The table lists elastic constant C13, minimum optical phonon frequency and elastic constant C11 for 13 crystals of four elements. All values were calculated with PET-MAD-S 1.6 in UPET.

| crystal | structure | C13 (GPa) | min. optical phonon at Γ (cm⁻¹) | C11 (GPa) |
|---|---|---|---|---|
| CdSnTeSe | P3m1 | 15 | 44 | 53.0 |
| Rb2CuBiCl6 | P4/mmm | 20 | -93 | 61.9 |
| Ga3SbAsN | P3m1 | 45 | 34 | 71.8 |
| Al3In3Sb4As2 | P3m1 | 28 | 27 | 87.6 |
| AlGa2In3As6 | P3m1 | 30 | 31 | 103.9 |
| InBBiAs | R3m | 30 | 55 | 104.2 |
| Al2In2BAs5 | R3m | 38 | 39 | 107.3 |
| Al3Ga2SbAs4 | R3m | 31 | 45 | 120.2 |
| Zr10AlGaPb6 | P-31m | 48 | 52 | 178.6 |
| Si4Ge2SnC3 | P3m1 | 72 | 55 | 196.2 |
| AlB2PN2 | I-4m2 | 135 | 290 | 430.2 |
| ZrTaNb2N4 | P3m1 | 90 | 105 | 487.4 |
| TaNb2CN2 | P-6m2 | 91 | 128 | 525.5 |

AlB2PN2 has the highest elastic constant C13 in the table, 135 GPa. CdSnTeSe has the lowest elastic constant C13, 15 GPa. The elastic constant C11 follows the elastic constant C13 in most cases. A higher elastic constant C13 tends to mean a higher elastic constant C11. Ga3SbAsN goes against this: its elastic constant C13 is higher than that of InBBiAs (45 GPa against 30 GPa), yet its elastic constant C11 is lower (71.8 GPa against 104.2 GPa). A negative value in this table stands for an imaginary phonon frequency. It means the structure is not stable in this form.